UPET was used to compute the change in volume per atom and distance to the site's neighbours of 12 bismuth-doped crystals with PET-OMat-S. The table collects the results.

```
crystal        crystal structure                      defect  change in volume (%)  mean distance to neighbours (Å)
BaSrTi2O6                    R3m  Bi-doped, cell of 40 atoms                  5.42                            2.210
SiGe5N8                      I-4  Bi-doped, cell of 28 atoms                  4.80                            2.166
ZrSi2Ge3N8                  Imm2  Bi-doped, cell of 28 atoms                  4.50                            2.224
TiMoN2                      P3m1  Bi-doped, cell of 32 atoms                  4.09                            2.395
ZnGeN2                       R3m  Bi-doped, cell of 28 atoms                  3.90                            2.322
Zr3HfN4                     Cmmm  Bi-doped, cell of 32 atoms                  2.54                            2.421
MnTe2                       Pa-3  Bi-doped, cell of 24 atoms                  2.41                            2.772
Mg4TeSe3                   P-43m  Bi-doped, cell of 32 atoms                  2.41                            2.836
In2Si2O7                    C2/m  Bi-doped, cell of 33 atoms                  1.95                            2.379
Si2Ge13Sn                   P3m1  Bi-doped, cell of 48 atoms                  1.59                            2.815
Si5Ge                      P-3m1  Bi-doped, cell of 48 atoms                  1.43                            2.643
Ag2HgSnTe2Se2               Fmm2  Bi-doped, cell of 32 atoms                  0.97                            2.926
```

At the top for change in volume per atom stands Bi-doped BaSrTi2O6, with 5.42 %. At the bottom stands Bi-doped Ag2HgSnTe2Se2, with 0.97 %. Crystals with a larger distance to the site's neighbours mostly have a smaller change in volume per atom. The rule is not strict, though. Not every crystal fits. Bi-doped Mg4TeSe3 has a larger distance to the site's neighbours than Bi-doped Si5Ge, 2.836 Å against 2.643 Å. Yet its change in volume per atom is larger, 2.41 % against 1.43 %. 5 crystals in the table contain nitrogen. Their mean change in volume per atom is 3.97 %. For the rest, it is 2.31 %.